The table below lists the formation energies of 9 crystals that contain hafnium, calculated with PBE+D3(BJ) in GPAW. Unlike the other columns, the mean atomic mass is derived from the formula rather than from the calculations.

\begin{tabular}{lrr}
\hline
crystal & mean atomic mass (u) & formation energy (eV/atom) \\
\hline
Zr4HfTa3S16 (P3m1) & 67 & -1.46 \\
HfWO4 (P-6m2) & 71 & -2.20 \\
HfTiSe3S (Pm) & 83 & -1.29 \\
Hf3V2Te2Se8 (P3m1) & 102 & -0.92 \\
Hf3TeSe2S3 (P31m) & 102 & -1.42 \\
Hf2TeSe2S (Pm) & 112 & -1.29 \\
Hf4Te2Se5S (P3m1) & 116 & -1.24 \\
HfW3Te2Se6 (Pmm2) & 122 & -0.52 \\
HfTiTe10 (Amm2) & 125 & -0.38 \\
\hline
\end{tabular}

The highest formation energy belongs to HfTiTe10 (-0.38 eV/atom), the lowest to HfWO4 (-2.20 eV/atom). In most cases, a crystal with a higher formation energy than another also has the higher mean atomic mass of the two. Against this tendency, the mean atomic mass of HfTiSe3S is lower than that of Hf3TeSe2S3, 83 u as opposed to 102 u, even though HfTiSe3S has the higher formation energy of the two (-1.29 eV/atom as opposed to -1.42 eV/atom). Separating the 6 crystals that contain tellurium from the rest gives mean formation energy values of -0.96 eV/atom and -1.65 eV/atom respectively.